# Lattice parameter a and formation energy of crystals of space group Fd-3m that contain tellurium

The table lists 9 crystals of space group Fd-3m that contain tellurium. For each, it gives the lattice parameter a and formation energy. All values were calculated with PBEsol in VASP.

```
crystal   a (Å)  formation energy (eV/atom)
SnTe2    11.340                     -0.0918
CdPbTe2  12.440                     -0.3126
MgHgTe2  11.978                     -0.3655
LiSbTe2  12.051                     -0.4460
TiTe2    10.796                     -0.6634
HfTe2    11.232                     -0.7809
ZrTe2    11.265                     -0.8487
KTe2O6   10.400                     -1.2705
CsTe2O6  10.456                     -1.3101
```

The top value of the formation energy belongs to SnTe2: -0.0918 eV/atom. The bottom value belongs to CsTe2O6: -1.3101 eV/atom. Compare the lattice parameter a with the formation energy. Crystals with a larger lattice parameter a mostly have a higher formation energy too. This is a tendency, not a rule. An exception is LiSbTe2 compared with SnTe2. Its lattice parameter a is larger: 12.051 Å versus 11.340 Å. Its formation energy is lower: -0.4460 eV/atom versus -0.0918 eV/atom. Here the formation energy goes up and down: TiTe2 -0.6634 eV/atom, ZrTe2 -0.8487 eV/atom, HfTe2 -0.7809 eV/atom. The only change is one element, going down its group.